This entry collects band gaps of 9 crystals of space group P4_32_12. We calculated everything with HSE06@PBE, using GPAW 26.7.0. The structures used here were relaxed with PBE first. The mean atomic mass doesn't depend on the calculations at all. It follows from the formula.

```
crystal  band gap (eV)  mean atomic mass (u)
Ge                0.65                 72.63
TeSe2             1.01                 95.18
Si                1.73                 28.09
SeO2              3.40                 36.99
TeO2              3.86                 53.20
SO2               4.52                 21.35
GeO2              4.91                 34.88
C                 6.25                 12.01
SiO2              7.26                 20.03
```

In most cases the crystal with the larger band gap has the lower mean atomic mass. TeO2 and Si don't fit this. The band gap of TeO2 is larger (3.86 eV vs. 1.73 eV), but its mean atomic mass of 53.20 u is higher than the 28.09 u of Si.